### Table of density, effective hole mass and band gap for crystals of space group Cm that contain phosphorus

With VASP 6.6.1, the density, effective hole mass and band gap were computed at the PBEsol level for 10 crystals of space group Cm that contain phosphorus, which are collected in the following table.

```
crystal        density (g/cm³)  hole mass (mₑ)  band gap (eV)
Al6GaP7                  2.604             0.3          1.451
Al4Ga3As5P2              4.051             0.2          1.318
B6AsP5                   3.432             0.3          1.019
AlGa2In3P6               4.239             0.2          0.944
AlIn5P6                  4.448             0.2          0.896
AlGaIn3AsP4              4.488             0.2          0.841
Al7InSb4As2P2            4.033             0.3          0.646
Al2Ga3InAs5P             4.675             0.1          0.631
Al7InSb2As2P4            3.594             0.3          0.604
AlIn4As3P2               4.957             0.1          0.305
```

Of all entries, AlIn4As3P2 has the highest density, at 4.957 g/cm³, and Al6GaP7 the lowest, at 2.604 g/cm³. For most crystals in the table, a larger effective hole mass is accompanied by a lower density.